Crystals of space group I4_1/amd and their calculated formation energy and volume per atom

The table below lists the formation energy and volume per atom of 10 crystals of space group I4_1/amd, as calculated with PBE+U in VASP. The mean atomic mass listed here is derived from the formula, not computed by the workflow.

| crystal | mean atomic mass (u) | formation energy (eV/atom) | volume per atom (Å³) |
|---|---|---|---|
| MgNi2O4 | 29 | -1.589 | 10.3 |
| Sc2Cr2O7 | 28 | -2.844 | 10.5 |
| MnCr2O4 | 32 | -2.331 | 11.3 |
| Fe2Sb2O7 | 42 | -1.712 | 12.2 |
| MnPd2O4 | 47 | -1.065 | 12.5 |
| PrVO4 | 43 | -3.171 | 15.3 |
| GdIr9Ge2 | 169 | -0.140 | 16.2 |
| EuZn10Cd | 77 | -0.186 | 17.1 |
| GdMgP2 | 61 | -0.720 | 20.3 |
| EuZn3Sn8 | 108 | 0.015 | 27.0 |

Looking at the formation energy column, EuZn3Sn8 stands at the top with 0.015 eV/atom, whereas PrVO4, at -3.171 eV/atom, has the lowest formation energy of the table. As a broad tendency, the crystals with a higher formation energy are also the ones with a higher mean atomic mass, though not in every case. Not every pair fits the tendency. The formation energy of MgNi2O4 (-1.589 eV/atom) is higher than that of PrVO4 (-3.171 eV/atom), but the mean atomic mass of MgNi2O4, 29 u, is lower than the 43 u found for PrVO4. The 6 crystals that contain oxygen have a mean formation energy of -2.119 eV/atom, while the remaining crystals average -0.258 eV/atom.